# Crystals that contain chlorine: band gap, volume per atom and density

The table lists 8 crystals that contain chlorine together with their band gap, volume per atom and density, as calculated with revPBE+D3(BJ) in SIESTA 5.4.2. The mean atomic mass needs no calculation, since the formula fixes it.

```
crystal,structure,band gap (eV),mean atomic mass (u),volume per atom (Å³),density (g/cm³)
RbClO3,R3m,4.764,33.78,17.91,3.132
KCdCl3,cubic perovskite,1.989,51.57,28.60,2.994
K2AgSbCl6,Fm-3m,1.340,52.05,30.02,2.880
CsKCd2Cl6,Fm-3m,1.939,60.95,29.30,3.455
CsKAgSbCl6,F-43m,1.384,61.43,30.72,3.320
CsCdCl3,cubic perovskite,1.885,70.33,29.98,3.896
Cs2AgSbCl6,Fm-3m,1.427,70.81,31.42,3.742
Rb2ICl,P4/mmm,3.702,83.32,36.64,3.776
```

Of the crystals in the table, CsCdCl3 has the highest density, at 3.896 g/cm³, and K2AgSbCl6 the lowest, at 2.880 g/cm³. On the whole, the mean atomic mass follows the density upward, although some crystals may not fit the trend. A case that breaks the pattern is RbClO3 next to K2AgSbCl6. Its density is higher, 3.132 g/cm³ compared with 2.880 g/cm³, and still its mean atomic mass is lower, 33.78 u compared with 52.05 u. Why is K2AgSbCl6 less dense than RbClO3 when its atoms are heavier? They are spread out more, at 30.02 Å³ per atom compared with 17.91 Å³. Density is mean atomic mass over volume per atom, so the larger volume settles it. Averaged over the 4 crystals that contain potassium, the density is 3.162 g/cm³. The other crystals average 3.636 g/cm³.